Calculations with PBE in SIESTA 5.4.2 gave the effective electron mass, mean nearest-neighbour distance, band gap and density of the 9 crystals of space group Cmcm listed here.

```
crystal      electron mass (mₑ)  mean nearest-neighbour distance (Å)  band gap (eV)  density (g/cm³)
Y3ReO8                    1.800                                 2.04           1.75             6.38
CsInCl2                   0.812                                 3.14           1.82             3.67
AsPO4                     0.538                                 1.66           1.30             3.75
SrLi2TaNbO7               0.426                                 2.05           1.74             5.54
CsNaCl2                   0.405                                 2.94           4.78             3.02
CsYCdTe2Se                0.335                                 2.99           1.58             5.12
CdAgPO4                   0.328                                 1.79           0.98             5.75
K2CuAs                    0.304                                 2.88           1.12             3.22
K2LiSb                    0.148                                 3.16           0.78             2.37
```

At 4.78 eV, CsNaCl2 showed the largest band gap of the table. K2LiSb showed the smallest band gap, at 0.78 eV. A larger effective electron mass generally went together with a larger band gap. Y3ReO8 and CsNaCl2 did not follow this tendency. Y3ReO8 had the larger effective electron mass of the two (1.800 mₑ against 0.405 mₑ), but its band gap of 1.75 eV was smaller than the 4.78 eV of CsNaCl2. Of the entries, 3 contain caesium. Their mean band gap was 2.73 eV, compared with 1.28 eV for the others.

The band gaps here were calculated with PBE, which usually gives smaller values than measurement.